We calculated the band gaps of 10 crystals of space group Pnnm using HSE06@PBE as implemented in GPAW 26.7.0. The table below collects the values. Before these calculations, the crystal structures had been relaxed with PBE. No calculation was needed for the mean atomic mass, which followed from each formula.

| crystal | mean atomic mass (u) | band gap (eV) |
|---|---|---|
| InTe | 121 | 0.71 |
| RuTe2 | 119 | 0.93 |
| InSe | 97 | 1.43 |
| PtO2 | 76 | 1.71 |
| InS | 73 | 2.21 |
| KNa2AuO2 | 52 | 3.52 |
| Ga2SiO5 | 31 | 4.97 |
| Al2O3 | 20 | 5.14 |
| Al2SiO5 | 20 | 6.67 |
| Mg3B2O6 | 17 | 7.02 |

Broadly, the crystals with the higher mean atomic masses were those with the smaller band gaps. Where only one element changed, moving down its group, the band gap went down steadily: InS 2.21 eV, InSe 1.43 eV, InTe 0.71 eV.